**Crystals that contain tin: band gap and effective electron mass**

The table below lists the band gap and effective electron mass of 10 crystals that contain tin, calculated with LDA in SIESTA 5.4.2. Structural relaxation preceded the calculations and was done with PBEsol.

| crystal | structure | band gap (eV) | electron mass (mₑ) |
|---|---|---|---|
| ZnSnP2 | I-42d | 0.860 | 0.072 |
| CdSnO3 | C2/m | 0.639 | 0.187 |
| HfSn2O6 | P-3m1 | 1.401 | 0.261 |
| Si4GeSn | C222_1 | 0.362 | 0.265 |
| HfZn2SnO6 | R3 | 2.753 | 0.293 |
| Mg2SiSnO6 | Cc | 2.419 | 0.381 |
| Ba3SrSn2O8 | Cm | 2.607 | 0.386 |
| Sr2SnO4 | Cmce | 2.777 | 0.395 |
| HfSnS4 | I-4 | 1.277 | 0.598 |
| Hf3SnO8 | P-43m | 3.913 | 0.794 |

Where the effective electron mass is larger, the band gap is in most cases larger too. One case against the tendency: HfSnS4, with a larger effective electron mass than HfZn2SnO6 (0.598 mₑ against 0.293 mₑ), has a band gap of 1.277 eV, which is smaller than the 2.753 eV of HfZn2SnO6. A mean effective electron mass of 0.486 mₑ holds for the 4 crystals that contain hafnium, against 0.281 mₑ for all others.